## Table of Poisson's ratio and maximum zone-centre phonon frequency without LO shift for crystals of space group Pmmm

All entries in the table come from PBEsol calculations in the unnamed code and give the Poisson's ratio and maximum zone-centre phonon frequency without LO shift of 12 crystals of space group Pmmm.

| crystal | Poisson's ratio | max. phonon at Γ, no LO shift (cm⁻¹) |
|---|---|---|
| ZrHfTi2N4 | 0.24 | 625.4 |
| Ti2ZnSn | 0.28 | 266.1 |
| HfTa3C4 | 0.21 | 680.4 |
| Hf3NbN4 | 0.26 | 563.8 |
| Nb3AgPtW3 | 0.38 | 237.4 |
| MnZnNiRh | 0.33 | 282.3 |
| MnInNiRh | 0.32 | 246.2 |
| MnGaNiRh | 0.32 | 270.1 |
| AlCoNiIr | 0.32 | 341.6 |
| CoNiW2 | 0.30 | 253.2 |
| Ta3AgPtW3 | 0.36 | 211.9 |
| AlIrWMo | 0.32 | 347.0 |

The maximum zone-centre phonon frequency without LO shift is usually lower where the Poisson's ratio is higher. The trend does not hold for AlIrWMo and Ti2ZnSn, among others: AlIrWMo has the higher Poisson's ratio of the two (0.32 against 0.28) but a higher maximum zone-centre phonon frequency without LO shift (347.0 cm⁻¹ against 266.1 cm⁻¹). Grouping the crystals by whether they contain hafnium gives a mean Poisson's ratio of 0.24 for the 3 that do and 0.33 for the others. HfTa3C4 sits at the bottom of the Poisson's ratio range with 0.21, and Nb3AgPtW3 at the top with 0.38.